A table of crystals of space group P4mm that contain rhodium with their c-axis phonon-limited resistivity at 300 K and maximum zone-centre phonon frequency without LO shift

The table below listed the c-axis phonon-limited resistivity at 300 K and maximum zone-centre phonon frequency without LO shift of 11 crystals of space group P4mm that contain rhodium, all calculated with PBEsol in the unnamed plane-wave code.

```
crystal    c-axis phonon-limited resistivity at 300 K (μΩ cm)  max. phonon at Γ, no LO shift (cm⁻¹)
NbAlCuRh                                                 31.5                                   320
Al3NiPtRh                                                13.1                                   374
Al3NiRhIr                                                14.9                                   418
Cu2PtRh                                                  17.5                                   250
PtRhMo2                                                  21.5                                   270
TaAlCoRh                                                 14.4                                   342
PtRhIr2                                                   8.6                                   222
TaAl3Rh2                                                 56.3                                   387
Al3NiRhRu                                                 8.3                                   398
HfAlCoRh                                                 41.4                                   353
TiTaAlRh                                                 47.3                                   304
```

The highest maximum zone-centre phonon frequency without LO shift in the table belonged to Al3NiRhIr, at 418 cm⁻¹, while PtRhIr2 had the lowest maximum zone-centre phonon frequency without LO shift, at 222 cm⁻¹. Sorting the crystals by c-axis phonon-limited resistivity at 300 K left their maximum zone-centre phonon frequency without LO shift values in no recognisable order.